The electron affinity and minimum direct gap shown here for 7 sheets that contain sulfur come from r2SCAN+rVV10 calculations run in VASP 6.6.1. The structures used here come from an earlier relaxation with rev-vdW-DF2.

| crystal | form | electron affinity (eV) | minimum direct gap (eV) |
|---|---|---|---|
| GeS | single layer | 3.279 | 2.0 |
| Ge4SeS3 | single layer | 3.402 | 1.4 |
| Sn2SeS | 2 layers | 3.581 | 1.2 |
| GeSnS2 | single layer | 3.814 | 1.9 |
| WS2 | 4 layers | 4.121 | 1.9 |
| SnSO4 | 2 layers | 4.162 | 4.2 |
| Sc2Ge2S5 | 2 layers | 5.018 | 1.1 |

The minimum direct gap doesn't follow the electron affinity in any obvious pattern across this table. The minimum direct gap ranges from 1.1 eV for Sc2Ge2S5 up to 4.2 eV for SnSO4. Compare WS2 and SnSO4: almost the same electron affinity, at 4.121 eV and 4.162 eV, but a minimum direct gap of 1.9 eV against 4.2 eV.